### Minimum direct gaps of crystals of space group P4/nmm

We calculated the minimum direct gaps of 19 crystals of space group P4/nmm with r2SCAN, running the calculations in VASP 6.6.1. The table gathers the results. The structures used here were relaxed beforehand with PBE, another method. One column needs no calculation at all: the mean atomic mass comes straight from the formula.

| crystal | mean atomic mass (u) | minimum direct gap (eV) |
|---|---|---|
| PbIBr | 138.00 | 2.249 |
| SnIBr | 108.50 | 2.050 |
| SrIBr | 98.14 | 3.676 |
| RbCuTe | 92.20 | 0.859 |
| LaZnSbO | 85.51 | 0.237 |
| LaBeSbO | 71.42 | 0.733 |
| MgPbO2 | 65.88 | 2.361 |
| BaClF | 63.93 | 5.989 |
| BaZnPF | 63.17 | 0.725 |
| SrSnN2 | 58.59 | 1.239 |
| YInN2 | 57.94 | 1.248 |
| GaInN2 | 53.14 | 1.237 |
| ScInN2 | 46.95 | 1.027 |
| YClO | 46.79 | 5.661 |
| MgSnO2 | 43.75 | 2.475 |
| InAlN2 | 42.45 | 2.061 |
| MgZnO2 | 30.42 | 1.830 |
| NbPO5 | 29.12 | 3.930 |
| LiBeP | 15.64 | 2.015 |

For minimum direct gap, the table runs from 0.237 eV for LaZnSbO up to 5.989 eV for BaClF. The minimum direct gap and the mean atomic mass do not follow each other in any clear way across these crystals. If we take only the crystals that contain zinc, there are 3 of them, and their mean minimum direct gap is 0.931 eV. The remaining ones come to 2.426 eV. SnIBr and LiBeP have nearly the same minimum direct gap, 2.050 eV and 2.015 eV, but clearly different mean atomic mass: 108.50 u against 15.64 u.